The following 10 point defects in crystals that contain germanium are shown with maximum atomic spin moment and gap between filled and empty levels. The calculations used PBE+D3(BJ) and were run in GPAW 26.7.0. The crystal structures used here were relaxed beforehand with PBEsol.

| crystal | crystal structure | defect | max. spin moment of an atom (μB) | gap between filled and empty levels (eV) |
|---|---|---|---|---|
| SiGe5N8 | Pm | Ge vacancy (site 5 of 5), cell of 27 atoms | 0.37 | 0.00 |
| SiGeO4 | P-42_1m | 12.5% N | 0.29 | 0.30 |
| Si3GeO8 | C2 | Si vacancy (site 2 of 2), cell of 23 atoms | 0.59 | 1.09 |
| Ge3N4 | Fd-3m | 16.7% In | 0.08 | 0.00 |
| Ge2SiN4 | I-42d | 25% In | 0.08 | 0.00 |
| SiGeN2O | Cm | P-doped, cell of 30 atoms | 0.29 | 0.99 |
| Si2GeO6 | C2 | 12.5% B | 0.15 | 0.14 |
| Si2GeN4 | Pm | C-doped, cell of 28 atoms | 0.23 | 0.46 |
| Si3Ge3N8 | Pm | Ge vacancy (site 1 of 3), cell of 27 atoms | 0.34 | 0.00 |
| GeSn3O8 | Immm | Sn vacancy (site 2 of 2), cell of 23 atoms | 0.37 | 0.00 |

Of these crystals, 5 contain oxygen. Their mean gap between filled and empty levels is 0.50 eV, against 0.09 eV for the others. The gap between filled and empty levels does not follow the maximum atomic spin moment in any clear way.